**Calculated longitudinal speed of sound, elastic constant C11 and bulk modulus of crystals of space group F-43m that contain silicon**

We calculate the longitudinal speed of sound, elastic constant C11 and bulk modulus of 9 crystals of space group F-43m that contain silicon with MACE-MPA-0, using MACE, and collect the values in the table below.

| crystal | longitudinal speed of sound (km/s) | C11 (GPa) | bulk modulus (GPa) |
|---|---|---|---|
| SiPb6O8 | 2.7 | 48.5 | 32.5 |
| ZrSiO4 | 7.6 | 113.2 | 99.5 |
| HfSiO4 | 6.5 | 125.8 | 106.6 |
| TiSiO4 | 8.7 | 127.2 | 105.2 |
| MnFePdSi | 5.2 | 189.4 | 155.6 |
| MnAlNiSi | 6.1 | 191.7 | 142.7 |
| MnCoOsSi | 5.6 | 311.6 | 218.8 |
| MnCoRuSi | 6.5 | 312.0 | 210.5 |
| Si7SnC8 | 10.0 | 312.2 | 199.2 |

The table shows a tendency for the bulk modulus to increase along with the elastic constant C11. The tendency does not hold between Si7SnC8 and MnCoOsSi: the elastic constant C11 is 312.2 GPa for Si7SnC8 and 311.6 GPa for MnCoOsSi, but the bulk modulus is 199.2 GPa for Si7SnC8 and 218.8 GPa for MnCoOsSi, so Si7SnC8 has the lower bulk modulus.